# Overview of net spin moment per atom, lattice parameter b and lattice parameter a in crystals of space group F222 that contain oxygen

For 10 crystals of space group F222 that contain oxygen, the net spin moment per atom, lattice parameter b and lattice parameter a were calculated with PBE+U using VASP, and the results are given below. The mean atomic mass is not a calculated result but follows from the formula.

```
crystal	net moment per atom (μB)	b (Å)	a (Å)	mean atomic mass (u)
V3Mn3Tl4O12	0.31	9.85	6.510	60.32
Cs3Ni2O4	0.06	12.16	6.379	64.46
Na4Cr3Fe3O12	1.00	9.06	5.981	27.61
Na4Mn3Cr3O12	0.86	8.98	5.963	27.49
RbK2Co2O4	0.00	11.44	5.960	38.39
Li4V3Mn3O12	0.73	8.91	5.833	24.43
Li4Mn3In3O12	0.46	9.95	5.810	33.14
Li4Sc3Mn3O12	0.46	9.49	5.735	23.61
Li4Cr3Ni3O12	0.46	8.82	5.637	25.08
Li4V3Zn3O12	0.04	10.11	5.496	25.85
```

Crystals with a larger lattice parameter a mostly have a higher mean atomic mass as well, though not without exception. The tendency does not hold for Na4Cr3Fe3O12 and RbK2Co2O4. With 5.981 Å against 5.960 Å, Na4Cr3Fe3O12 leads in lattice parameter a, while its mean atomic mass of 27.61 u is lower than the 38.39 u of RbK2Co2O4. Another counterexample is found in Na4Mn3Cr3O12 and Li4Mn3In3O12. With 5.963 Å, Na4Mn3Cr3O12 has a larger lattice parameter a than Li4Mn3In3O12 with 5.810 Å, while its mean atomic mass (27.49 u) is lower than that of Li4Mn3In3O12 (33.14 u). Of all entries, V3Mn3Tl4O12 has the largest lattice parameter a, 6.510 Å, and Li4V3Zn3O12 the smallest, 5.496 Å.